Listed below are the density of states near the Fermi level and distance to the site's neighbours of 7 point defects in crystals that contain osmium. None of the values is taken from experiment: each was calculated with PBE, with the unnamed plane-wave code used for the runs.

```
crystal    crystal structure                      defect  DOS within 0.4 eV of the Fermi level (states/eV per atom)  mean distance to neighbours (Å)
HfOs2               P6_3/mmc  Ta-doped, cell of 36 atoms                                                        0.9                            3.070
Ti2MnOs              Heusler  Co-doped, cell of 32 atoms                                                        0.6                            2.651
Os                       hcp  Ru-doped, cell of 36 atoms                                                        0.6                            2.722
ZrOs               CsCl type                      25% Co                                                        0.4                            2.831
OsO3               ReO3 type   N-doped, cell of 32 atoms                                                        0.4                            1.825
LaOs4As12               Im-3  Zn-doped, cell of 34 atoms                                                        0.3                            2.656
Al13Os4                 C2/m                    7.69% Sn                                                        0.2                            2.941
```

The largest distance to the site's neighbours in the table is found for Ta-doped HfOs2, at 3.070 Å, and the smallest distance to the site's neighbours for N-doped OsO3, at 1.825 Å. No clear relation between the distance to the site's neighbours and the density of states near the Fermi level can be seen in this table. If Co-doped Ti2MnOs is compared with Zn-doped LaOs4As12, the values of distance to the site's neighbours, 2.651 Å and 2.656 Å, are seen to be close, while those of density of states near the Fermi level, 0.6 states/eV per atom and 0.3 states/eV per atom, are not.